### Calculated degree of spin polarisation near the Fermi level, formation energy and elastic constant C11 of crystals that contain nickel

Listed here are 8 crystals that contain nickel with their degree of spin polarisation near the Fermi level, formation energy and elastic constant C11, all calculated at the PBE level using VASP 6.6.1.

```
crystal      structure  degree of spin polarisation (%)  formation energy (eV/atom)  C11 (GPa)
NiPt2         fluorite                             41.5                       0.214     185.63
MnTlNi2        Heusler                             33.4                       0.153     132.91
CoNiPd            P3m1                             72.9                       0.071     314.09
Ni2Pd        CdI2 type                             77.2                       0.067     295.12
NiPd            P4/mmm                             77.0                       0.030     266.17
NiPd3       Cu3Au type                             55.3                       0.028     214.81
Fe2Co2NiPt      P4/mmm                             65.6                      −0.020     241.36
FeNi2Si        Heusler                             41.3                      −0.290     190.89
```

The degree of spin polarisation near the Fermi level generally follows the elastic constant C11: where one is higher, the other is usually higher. Not every pair fits. CoNiPd has an elastic constant C11 of 314.09 GPa and Ni2Pd one of 295.12 GPa, yet the degree of spin polarisation near the Fermi level of CoNiPd (72.9 %) is lower than that of Ni2Pd (77.2 %).